Calculated effective electron mass and band gap for 9 crystals that contain oxygen. Method: WC. Code: FLEUR MaX-R8.1. Before these runs, all structures were relaxed with PBEsol.

| crystal | electron mass (mₑ) | band gap (eV) |
|---|---|---|
| Li2InRhO4 (P-3m1) | 0.6 | 0.39 |
| KAuO2 (P2_1/c) | 0.8 | 0.90 |
| AlAuO3 (C2/c) | 1.0 | 1.33 |
| Cs2TaNbO6 (Fm-3m) | 0.4 | 1.55 |
| TiSiO4 (I4_1md) | 1.9 | 1.55 |
| Na2O (antifluorite) | 0.3 | 1.98 |
| Sr2HfPbO6 (I4/m) | 0.4 | 2.39 |
| Ba2TaAlO6 (Fm-3m) | 0.8 | 3.67 |
| LuYO3 (P3m1) | 0.8 | 4.18 |

Band gap runs from 0.39 eV for Li2InRhO4 up to 4.18 eV for LuYO3. No clear link between band gap and effective electron mass in this table.